Calculated Fermi velocity and formation energy of 8 crystals of three elements are collected in the table. All values were obtained with LDA in VASP.

<table>
<tr><th>crystal</th><th>structure</th><th>mean Fermi velocity (×10⁵ m/s)</th><th>formation energy (eV/atom)</th></tr>
<tr><td>TiAgIr2</td><td>P4/mmm</td><td>3.18</td><td>-0.339</td></tr>
<tr><td>TaVS2</td><td>R-3m</td><td>3.25</td><td>-0.665</td></tr>
<tr><td>LaHfPt2</td><td>Amm2</td><td>4.43</td><td>-0.977</td></tr>
<tr><td>ZrVN2</td><td>R-3m</td><td>4.59</td><td>-1.726</td></tr>
<tr><td>TaVSi2</td><td>Pmmm</td><td>5.23</td><td>-0.296</td></tr>
<tr><td>HfTaSi2</td><td>Pmmm</td><td>5.95</td><td>-0.401</td></tr>
<tr><td>Hf2CO</td><td>R-3m</td><td>7.50</td><td>-2.051</td></tr>
<tr><td>GaAlSb2</td><td>R-3m</td><td>9.09</td><td>0.020</td></tr>
</table>

GaAlSb2 has the highest Fermi velocity in the table, and TiAgIr2 has the lowest Fermi velocity. No systematic trend connects the formation energy with the Fermi velocity in the table.